## Calculated formation energy, band gap, effective hole mass and maximum zone-centre phonon frequency without LO shift of crystals that contain selenium

The formation energy, band gap, effective hole mass and maximum zone-centre phonon frequency without LO shift of 8 crystals that contain selenium appear in the table that follows. They come from calculations with PBEsol, carried out in the unnamed code.

| crystal | formation energy (eV/atom) | band gap (eV) | hole mass (mₑ) | max. phonon at Γ, no LO shift (cm⁻¹) |
|---|---|---|---|---|
| Cd2PbSe3 (P3m1) | -0.45 | 0.8 | 0.833 | 191.4 |
| Al4CdAs4Se (R3m) | -0.46 | 1.4 | 0.255 | 381.6 |
| Ga4SeS3 (Pm) | -0.56 | 1.6 | 0.563 | 377.8 |
| Bi2SeCl2O (P-4m2) | -0.67 | 0.8 | 0.643 | 248.6 |
| Li2ZnSiSe2S2 (C2) | -0.91 | 2.2 | 1.102 | 507.9 |
| Mg3Zn2CdSe6 (P31m) | -0.92 | 1.5 | 0.328 | 289.8 |
| Mg2Zn3SeS4 (R3m) | -1.02 | 1.7 | 0.417 | 399.4 |
| CeSeO (half-Heusler) | -1.83 | 1.0 | 1.165 | 228.2 |

The maximum zone-centre phonon frequency without LO shift and the band gap broadly rise together: the crystals with a higher maximum zone-centre phonon frequency without LO shift are, for the most part, those with a larger band gap. This does not hold for every pair. Although the maximum zone-centre phonon frequency without LO shift of Al4CdAs4Se (381.6 cm⁻¹) is higher than that of Ga4SeS3 (377.8 cm⁻¹), the band gap of Al4CdAs4Se is smaller: 1.4 eV against 1.6 eV. Taking the 3 crystals that contain sulfur on their own, we find a mean maximum zone-centre phonon frequency without LO shift of 428.4 cm⁻¹. For the remainder the mean is 267.9 cm⁻¹.